### Values of work function, net spin moment per atom and density of states near the Fermi level for a set of films that contain cobalt

This table lists the work function, net spin moment per atom and density of states near the Fermi level of 16 films that contain cobalt. All values were calculated with r2SCAN in the unnamed code. The structures used here were not relaxed with the same method. They had been relaxed with PBE first.

```json
[
  {"crystal": "Co2Ir(110)", "crystal structure": "–", "film": "8 Å, Ir at the surface", "work function (eV)": 5.147, "net moment per atom (μB)": 1.47, "DOS within 0.2 eV of the Fermi level (states/eV per atom)": 1.055},
  {"crystal": "Co2Ni(110)", "crystal structure": "–", "film": "8 Å, Ni at the surface", "work function (eV)": 4.455, "net moment per atom (μB)": 1.50, "DOS within 0.2 eV of the Fermi level (states/eV per atom)": 0.987},
  {"crystal": "CoRh(10-10)", "crystal structure": "R-3m", "film": "6.1 Å", "work function (eV)": 4.570, "net moment per atom (μB)": 1.54, "DOS within 0.2 eV of the Fermi level (states/eV per atom)": 0.954},
  {"crystal": "Fe5Co(010)", "crystal structure": "Cmmm", "film": "4.0 Å", "work function (eV)": 4.852, "net moment per atom (μB)": 2.67, "DOS within 0.2 eV of the Fermi level (states/eV per atom)": 0.951},
  {"crystal": "Co2Pt3Ir(11-20)", "crystal structure": "–", "film": "8 Å, Ir at the surface", "work function (eV)": 5.126, "net moment per atom (μB)": 0.97, "DOS within 0.2 eV of the Fermi level (states/eV per atom)": 0.929},
  {"crystal": "CoPt(110)", "crystal structure": "P4/mmm", "film": "3.8 Å", "work function (eV)": 5.159, "net moment per atom (μB)": 1.33, "DOS within 0.2 eV of the Fermi level (states/eV per atom)": 0.922},
  {"crystal": "FeCoPd2(110)", "crystal structure": "Pmmm", "film": "8.8 Å", "work function (eV)": 4.708, "net moment per atom (μB)": 1.49, "DOS within 0.2 eV of the Fermi level (states/eV per atom)": 0.700},
  {"crystal": "Fe3Co(010)", "crystal structure": "Cmmm", "film": "6.0 Å", "work function (eV)": 4.878, "net moment per atom (μB)": 2.56, "DOS within 0.2 eV of the Fermi level (states/eV per atom)": 0.686},
  {"crystal": "Fe2CoPd(110)", "crystal structure": "P4/mmm", "film": "7.8 Å", "work function (eV)": 4.616, "net moment per atom (μB)": 2.08, "DOS within 0.2 eV of the Fermi level (states/eV per atom)": 0.633},
  {"crystal": "Mn2CoSi(110)", "crystal structure": "F-43m", "film": "4.0 Å", "work function (eV)": 4.239, "net moment per atom (μB)": 2.21, "DOS within 0.2 eV of the Fermi level (states/eV per atom)": 0.624},
  {"crystal": "CoAg(11-20)", "crystal structure": "R-3m", "film": "9.5 Å", "work function (eV)": 4.123, "net moment per atom (μB)": 0.97, "DOS within 0.2 eV of the Fermi level (states/eV per atom)": 0.604},
  {"crystal": "Fe7Co2C3(100)", "crystal structure": "–", "film": "8 Å, Co at the surface", "work function (eV)": 4.102, "net moment per atom (μB)": 1.67, "DOS within 0.2 eV of the Fermi level (states/eV per atom)": 0.586},
  {"crystal": "Fe3CoB2(110)", "crystal structure": "Fmm2", "film": "5.4 Å", "work function (eV)": 4.076, "net moment per atom (μB)": 1.48, "DOS within 0.2 eV of the Fermi level (states/eV per atom)": 0.564},
  {"crystal": "FeCo(100)", "crystal structure": "Cmmm", "film": "9.9 Å", "work function (eV)": 3.764, "net moment per atom (μB)": 2.38, "DOS within 0.2 eV of the Fermi level (states/eV per atom)": 0.540},
  {"crystal": "FeCo3B2(110)", "crystal structure": "Fmm2", "film": "7.3 Å", "work function (eV)": 4.483, "net moment per atom (μB)": 1.13, "DOS within 0.2 eV of the Fermi level (states/eV per atom)": 0.534},
  {"crystal": "Al3Co3Ni2Pt2(11-20)", "crystal structure": "–", "film": "8 Å, Co at the surface", "work function (eV)": 4.479, "net moment per atom (μB)": 0.66, "DOS within 0.2 eV of the Fermi level (states/eV per atom)": 0.492}
]
```

Now compare density of states near the Fermi level and net spin moment per atom. In this table there is no clear relation between them. The mean net spin moment per atom is 0.99 μB for the 3 crystals that contain platinum. It is 1.78 μB for the others in the table. Start with the extremes. Fe5Co(010) has the largest net spin moment per atom in the table, at 2.67 μB. Al3Co3Ni2Pt2(11-20) has the smallest, at 0.66 μB. Take CoRh(10-10) and Fe5Co(010). By density of states near the Fermi level they are almost twins, at 0.954 states/eV per atom and 0.951 states/eV per atom. By net spin moment per atom they differ clearly, at 1.54 μB and 2.67 μB.